Quantum ESPRESSO calculations with PBEsol provided the change in volume per atom and distance to the site's neighbours of the 9 point defects in crystals that contain tellurium in the table.

| crystal | crystal structure | defect | change in volume (%) | mean distance to neighbours (Å) |
|---|---|---|---|---|
| CdTe | zinc blende | Pd-doped, cell of 32 atoms | −1.706 | 2.6257 |
| PbTe | rock salt | Ru-doped, cell of 32 atoms | −2.065 | 2.7159 |
| NbAu3Te4 | P-43m | Cd-doped, cell of 32 atoms | 1.841 | 2.7757 |
| LaTeCl | P4/nmm | 25% Ba | 3.493 | 3.2520 |
| Cd3Te2Se | I-4m2 | 11.1% Cl | 0.705 | 2.8167 |
| AlCuTe2 | P3m1 | Ni-doped, cell of 36 atoms | −0.764 | 2.4612 |
| Cd2Hg3Te5 | R3m | 16.7% Al | −0.717 | 2.7289 |
| Zn3Hg3Te5S | P3m1 | 16.7% Cu | −1.393 | 2.5807 |
| CdHg4Te5 | R3m | Sb-doped, cell of 30 atoms | −0.537 | 2.7210 |

- The largest and smallest values of the distance to the site's neighbours are those of LaTeCl with 25% Ba (3.2520 Å) and Ni-doped AlCuTe2 (2.4612 Å).
- The table shows a tendency for the distance to the site's neighbours to rise with the change in volume per atom.
- Ni-doped AlCuTe2 departs from this tendency: its change in volume per atom is larger than that of Ru-doped PbTe (−0.764 % against −2.065 %), yet its distance to the site's neighbours is smaller (2.4612 Å against 2.7159 Å).